Let's look at 9 crystals that contain antimony. We use GPAW 26.7.0 with LDA to calculate their effective electron mass and bulk modulus, and the table sums them up.

\begin{tabular}{lrrr}
\hline
crystal & structure & electron mass (mₑ) & bulk modulus (GPa) \\
\hline
TaFeSb & half-Heusler & 0.326 & 204 \\
Al3Sb2As & I-4m2 & 0.129 & 59 \\
AlGaSbAs & P3m1 & 0.126 & 65 \\
Al3GaSb4 & P-4m2 & 0.143 & 57 \\
Al4SbAs2P & P-42m & 0.187 & 73 \\
Al3InSb4 & P-4m2 & 0.147 & 55 \\
Al3GaSbAs3 & Cm & 0.278 & 69 \\
ScPdSb & half-Heusler & 0.827 & 120 \\
TiRhSb & half-Heusler & 0.612 & 167 \\
\hline
\end{tabular}

The bulk modulus runs from 55 GPa for Al3InSb4 up to 204 GPa for TaFeSb. If we compare any two crystals, the one with the higher bulk modulus most often has the larger effective electron mass as well. Take AlGaSbAs and Al3InSb4. The bulk modulus of AlGaSbAs is higher, 65 GPa against 55 GPa, but its effective electron mass, 0.126 mₑ, is smaller than that of Al3InSb4, 0.147 mₑ. Averaging the bulk modulus over the 6 crystals that contain aluminium gives 63 GPa. Over the remaining crystals it gives 164 GPa.